Below are 7 crystals of four elements with their basal-plane product of resistivity and mean free path, density of states near the Fermi level, c-axis Drude plasma energy and minimum optical phonon frequency. All values were calculated with PBEsol in the unnamed plane-wave code.

```
crystal     structure  basal-plane product of resistivity and mean free path (×10⁻¹⁶ Ω m²)  DOS within 0.2 eV of the Fermi level (states/eV per atom)  c-axis Drude plasma energy (eV)  min. optical phonon at Γ (cm⁻¹)
SrCuAgGe2       I-4m2                                                                 16.4                                                       0.31                             6.75                             53.2
ZrTaV2Ge2        P4mm                                                                 13.9                                                       0.43                             2.86                             93.9
In2Ni2SnSb      P-4m2                                                                 13.6                                                       0.44                             4.12                             72.2
Al3CoNiPt        P4mm                                                                 11.9                                                       0.48                             5.27                             82.7
TiAlAgRu        I-4m2                                                                  9.7                                                       0.66                             3.73                            117.1
Ni2Ru2SiGe       P4mm                                                                  9.4                                                       1.14                             3.00                            112.0
TaMoCN         P4/mmm                                                                  4.4                                                       0.52                             5.78                           -148.7
```

In most cases a higher density of states near the Fermi level goes with a smaller basal-plane product of resistivity and mean free path, although there are exceptions. TiAlAgRu has a higher density of states near the Fermi level than TaMoCN (0.66 states/eV per atom against 0.52 states/eV per atom), but its basal-plane product of resistivity and mean free path, 9.7 ×10⁻¹⁶ Ω m², is larger than that of TaMoCN, 4.4 ×10⁻¹⁶ Ω m². The density of states near the Fermi level ranges from 0.31 states/eV per atom for SrCuAgGe2 up to 1.14 states/eV per atom for Ni2Ru2SiGe. Imaginary phonon frequencies are given as negative numbers in the table. A negative value therefore means the structure isn't stable in this form. These results don't show whether each crystal can be made, and a few of them have only ever existed on paper.